**Phonon-limited resistivity at 300 K and volume per atom across a set of crystals of two elements**

The table below lists the phonon-limited resistivity at 300 K and volume per atom of 8 crystals of two elements, which I calculated with PBEsol in the unnamed code.

\begin{tabular}{lrrr}
\hline
crystal & structure & resistivity from phonons at 300 K (μΩ cm) & volume per atom (Å³) \\
\hline
HfZn2 & cubic Laves & 68.9 & 15.76 \\
IrW7 & Pm-3 & 29.6 & 15.61 \\
Nb2Pd & P4/nmm & 21.4 & 16.59 \\
TiW2 & CdI2 type & 14.5 & 15.60 \\
HfC & rock salt & 13.4 & 12.22 \\
Cu2Ir & CdI2 type & 8.9 & 12.51 \\
LiAg & I4\_1/amd & 6.1 & 15.54 \\
Al3Cu & I4/mmm & 4.8 & 14.76 \\
\hline
\end{tabular}

Crystals with a larger volume per atom mostly had a higher phonon-limited resistivity at 300 K as well. LiAg and HfC did not fit this. The volume per atom of LiAg was larger (15.54 Å³ against 12.22 Å³), but its phonon-limited resistivity at 300 K was lower, 6.1 μΩ cm against 13.4 μΩ cm.